# Calculated Fermi velocity, band gap and volume per atom for crystals of four elements

VASP was used with MS2 to calculate Fermi velocity, band gap and volume per atom. The calculations cover 7 crystals of four elements. The table below gives the results. The mean atomic mass is not a calculated result. It follows directly from the chemical formula.

| crystal | structure | mean atomic mass (u) | mean Fermi velocity (×10⁵ m/s) | band gap (eV) | volume per atom (Å³) |
|---|---|---|---|---|---|
| AlCuAgPt | F-43m | 98.37 | 10.90 | 0.00 | 14.38 |
| LiNdMgHg | F-43m | 94.02 | 1.30 | 0.00 | 24.14 |
| AlCuAgRh | F-43m | 75.33 | 6.85 | 0.00 | 13.93 |
| HfMoCN | P4/mmm | 75.11 | 5.16 | 0.00 | 11.02 |
| HfVCN | P4/mmm | 63.86 | 4.50 | 0.00 | 10.52 |
| TiNbGeC | R3m | 56.35 | 4.43 | 0.00 | 13.83 |
| TiNbSiC | R3m | 45.22 | 4.36 | 0.00 | 13.49 |

The volume per atom is largest for LiNdMgHg (24.14 Å³) and smallest for HfVCN (10.52 Å³). As a rule, the volume per atom is larger in crystals whose mean atomic mass is higher.

The tendency does not hold for every pair. For HfMoCN, the mean atomic mass is higher than for TiNbGeC (75.11 u and 56.35 u), but the volume per atom is smaller (11.02 Å³ and 13.83 Å³). The mean volume per atom is 12.21 Å³ for the 4 crystals that contain carbon and 17.48 Å³ for all others.